We calculated the effective electron mass and minimum direct gap of 16 crystals of space group Imm2 with GLLB-SC, using GPAW, and collect the values below. Structures used here come from earlier relaxations with PBE. The mean atomic mass column is computed from the chemical formula alone.

```
crystal    electron mass (mₑ)  minimum direct gap (eV)  mean atomic mass (u)
ZnCdHgTe3                0.04                      0.5                   127
Ga5SbP4                  0.09                      1.0                    59
Zn4HgTe5                 0.07                      1.0                   110
AlGa2As3                 0.07                      1.4                    65
AlIn4P5                  0.11                      1.8                    64
MgPb2SeS2                0.27                      2.0                    97
SiGeC14                  0.61                      2.3                    17
MgCd2Se2S                0.18                      2.5                    73
Cd2PbSe2S                0.42                      2.9                   104
Hf3Si3N8                 0.56                      3.1                    52
HfTi2GeO8                1.05                      3.5                    40
HfGeSn2O8                0.31                      3.5                    51
Si3Ge3N8                 0.39                      3.8                    30
Zr2HfGeO8                0.70                      4.6                    47
ScPb2SbO6                0.43                      5.0                    68
Mg3Se2S                  0.26                      5.1                    44
```

Of all entries, HfTi2GeO8 has the largest effective electron mass, 1.05 mₑ, and ZnCdHgTe3 the smallest, 0.04 mₑ. As the minimum direct gap grows, the effective electron mass tends to grow with it, though not in every case. An exception appears between Mg3Se2S (minimum direct gap 5.1 eV, effective electron mass 0.26 mₑ) and SiGeC14 (minimum direct gap 2.3 eV, effective electron mass 0.61 mₑ). The minimum direct gap is larger for Mg3Se2S, but its effective electron mass is smaller. Crystals that contain hafnium (4 in the table) reach a mean effective electron mass of 0.66 mₑ, compared with 0.24 mₑ for the rest.